Each row of the table is one of 18 point defects in crystals that contain chlorine, and the columns give the maximum shift of a host atom and gap between filled and empty levels. These numbers were not measured but calculated, with PBE in VASP.

```
crystal	crystal structure	defect	max. shift of a host atom (Å)	gap between filled and empty levels (eV)
Cs2KScCl6	Fm-3m	K-on-Cs antisite, cell of 30 atoms	0.043	4.02
K5Br2Cl3	C2/m	Br-on-Cl antisite (site 2 of 2), cell of 30 atoms	0.089	4.53
Na2Ag2BrCl3	Pmm2	Cl-on-Br antisite, +2.4% biaxial strain in the (001) plane, cell of 32 atoms	0.097	2.16
TlCl	rock salt	Tl vacancy, cell of 31 atoms	0.099	0.00
Li6BrClO2	P4/mmm	Li vacancy (2-fold site), cell of 29 atoms	0.125	0.00
Mg2PCl	P3m1	Mg vacancy (4-fold site), cell of 35 atoms	0.148	0.00
Tl3ICl2	P-6m2	I vacancy, cell of 23 atoms	0.199	0.00
Na6CdCl8	Fm-3m	Na interstitial, cell of 31 atoms	0.274	0.00
MgCdPCl	I2_12_12_1	Cl interstitial, cell of 33 atoms	0.300	0.28
LiYNCl	R3m	H interstitial, cell of 29 atoms	0.378	0.37
AlCl3	R-3c	Al-on-Cl antisite, cell of 32 atoms	0.449	1.87
LiPdClO6	P312	H interstitial, cell of 28 atoms	0.487	0.11
Y4AsClO4	P2/m	Y vacancy (site 2 of 2), cell of 29 atoms	0.764	0.34
AgCl	Immm	Cl vacancy, +3% biaxial strain in the (110) plane, cell of 31 atoms	0.767	0.00
Cd2HgCl6	–	Cd vacancy, sheet, cell of 26 atoms	0.771	0.20
CaH2CClO3	C2/m	C interstitial, cell of 33 atoms	0.844	1.69
NaAg3Br2Cl2	P4mm	Cl vacancy (next to 5 Ag and 1 Na), cell of 31 atoms	1.160	0.00
MgCl2	P4_2/mnm	Mg interstitial, −1% biaxial strain in the (001) plane, cell of 25 atoms	1.745	1.78
```

If we compare the maximum shift of a host atom with the gap between filled and empty levels, no clear pattern appears. Knowing one of them here does not tell us much about the other.